Calculated work function, density of states near the Fermi level and maximum atomic spin moment of films with (001) faces

The work function, density of states near the Fermi level and maximum atomic spin moment of 10 films with (001) faces were computed with VASP, using PBE, and are shown in the following table.

\begin{tabular}{lrrrrr}
\hline
crystal & crystal structure & film & work function (eV) & DOS within 0.2 eV of the Fermi level (states/eV per atom) & max. spin moment of an atom (μB) \\
\hline
NiRh2(001) & – & 12 Å, Ni at the surface & 4.687 & 1.7 & 0.69 \\
Fe2NiW2(001) & – & 7 Å, W at the surface & 4.866 & 1.5 & 1.81 \\
CoPd(001) & Fd-3m & 5.6 Å & 4.750 & 1.4 & 2.01 \\
Fe2Ru(001) & Fmmm & 18.7 Å & 4.619 & 1.2 & 2.80 \\
Co5Ru(001) & P2/m & 12.4 Å & 4.949 & 1.1 & 1.82 \\
Fe3Ni4(001) & C2/m & 5.8 Å & 4.587 & 1.1 & 2.70 \\
HfCo2Ni2As2(001) & – & 8 Å, Co at the surface & 4.573 & 1.0 & 1.33 \\
Fe(001) & fcc & 3.5 Å & 4.717 & 0.9 & 2.70 \\
MnFeO2(001) & I4\_1/amd & 6.7 Å & 3.351 & 0.6 & 4.26 \\
MnTe2(001) & – & 8 Å, Mn at the surface & 4.893 & 0.4 & 3.34 \\
\hline
\end{tabular}

No crystal in the table exceeds the density of states near the Fermi level of NiRh2(001), which is 1.7 states/eV per atom, and none falls below that of MnTe2(001), which is 0.4 states/eV per atom. In most cases, the crystals with a higher density of states near the Fermi level are those with a smaller maximum atomic spin moment.

Compare CoPd(001) with HfCo2Ni2As2(001). The density of states near the Fermi level of CoPd(001) is higher (1.4 states/eV per atom against 1.0 states/eV per atom), while its maximum atomic spin moment is larger (2.01 μB against 1.33 μB), contrary to the tendency. If we separate the 4 crystals that contain nickel from the rest, their mean density of states near the Fermi level is 1.3 states/eV per atom, against 0.9 states/eV per atom for the rest.